Volume per atom and density of states near the Fermi level in crystals that contain titanium

For 18 crystals that contain titanium I computed the volume per atom and density of states near the Fermi level using PBE as implemented in CP2K 2026.2. The values are collected below.

| crystal | volume per atom (Å³) | DOS within 0.2 eV of the Fermi level (states/eV per atom) |
|---|---|---|
| TiAl3 (Cu3Au type) | 15.7 | 0.58 |
| TiNbSi4 (F222) | 14.5 | 0.26 |
| Ti2Ge (R-3m) | 18.4 | 0.60 |
| BaTiS3 (cubic perovskite) | 22.6 | 0.23 |
| TiTaAl2 (Pmmm) | 16.5 | 0.63 |
| TiAl2Ru2W (Imm2) | 15.0 | 1.22 |
| TiMoSi4 (Amm2) | 14.3 | 0.57 |
| Ti2SnPbS6 (P4/mmm) | 21.8 | 0.30 |
| TiAlCoRh (P4mm) | 13.4 | 0.65 |
| Ti3Pt (Pm-3n) | 16.1 | 1.24 |
| Ti2InC (P6_3/mmc) | 15.2 | 0.32 |
| TiTaN2 (P3m1) | 12.6 | 0.72 |
| TiAl2Pt3 (P-3m1) | 15.3 | 0.55 |
| TiGe (CsCl type) | 16.4 | 1.63 |
| TiPdSi2 (Pmc2_1) | 15.1 | 0.42 |
| Ti2SnC (P6_3/mmc) | 15.2 | 0.47 |
| Ti3NbSi4 (Pmmm) | 15.0 | 0.61 |
| TiInAgPd (F-43m) | 17.6 | 0.66 |

There is no clear tendency linking the density of states near the Fermi level to the volume per atom among these crystals. In this set the volume per atom is smallest for TiTaN2 (12.6 Å³) and largest for BaTiS3 (22.6 Å³).

Some of these crystals exist only on paper, and calculations like these do not show which of them can be made.